The values in the following table are work function, mean nearest-neighbour distance and density of states near the Fermi level for 10 films with (10-10) faces, all computed with LDA in SIESTA 5.4.2.

| crystal | crystal structure | film | work function (eV) | mean nearest-neighbour distance (Å) | DOS within 0.2 eV of the Fermi level (states/eV per atom) |
|---|---|---|---|---|---|
| TiO(10-10) | P-62m | 11.4 Å | 3.232 | 1.9908 | 0.597 |
| Ta2NbPN2(10-10) | – | 9 Å, P at the surface | 4.927 | 2.1478 | 0.498 |
| NiS(10-10) | NiAs type | 8.8 Å | 5.377 | 2.2813 | 0.718 |
| TaN(10-10) | P-62m | 16.5 Å | 4.159 | 2.0621 | 0.234 |
| Cu3Au3Pb2Sb4(10-10) | – | 11 Å, Pb at the surface | 3.933 | 2.6801 | 0.348 |
| VMoN2(10-10) | P-3m1 | 4.9 Å | 4.673 | 2.0040 | 0.544 |
| Pd(10-10) | – | 9 Å, Pd at the surface | 5.503 | 2.6473 | 1.653 |
| Pb(10-10) | hcp | 12.0 Å | 3.803 | 3.3404 | 0.547 |
| HfN(10-10) | NiAs type | 10.8 Å | 3.299 | 2.1946 | 0.360 |
| NbMo2(10-10) | – | 12 Å, Mo at the surface | 3.812 | 2.6031 | 0.726 |

Pd(10-10) has the largest work function here, at 5.503 eV, and TiO(10-10) the smallest, at 3.232 eV. Work function and density of states near the Fermi level do not appear to be connected in any clear way here.